**Computed Young's modulus and elastic constant C33, crystals that contain carbon**

This data set lists the Young's modulus and elastic constant C33 of 7 crystals that contain carbon. All values were calculated with PET-MAD-S 1.6 in UPET.

| crystal | Young's modulus (GPa) | C33 (GPa) |
|---|---|---|
| HfTa2NbC4 (I4/mmm) | 395.8 | 613.32 |
| VWCS (R3m) | 185.5 | 324.98 |
| Ge4C (I-4m2) | 146.6 | 159.65 |
| Cs4PdPtC4 (P-3m1) | 31.2 | 223.00 |
| TaNbCN (P321) | 395.8 | 605.51 |
| Si2Ge2PbC (P3m1) | 117.1 | 161.74 |
| CO2 (P4_12_12) | 326.3 | 227.47 |

In most cases, the entries with a higher Young's modulus are also those with a higher elastic constant C33. Ge4C and Cs4PdPtC4 go against this tendency. The Young's modulus of Ge4C is higher (146.6 GPa compared with 31.2 GPa), but its elastic constant C33, at 159.65 GPa, is lower than the 223.00 GPa of Cs4PdPtC4. The values of elastic constant C33 span from 159.65 GPa (Ge4C) up to 613.32 GPa (HfTa2NbC4).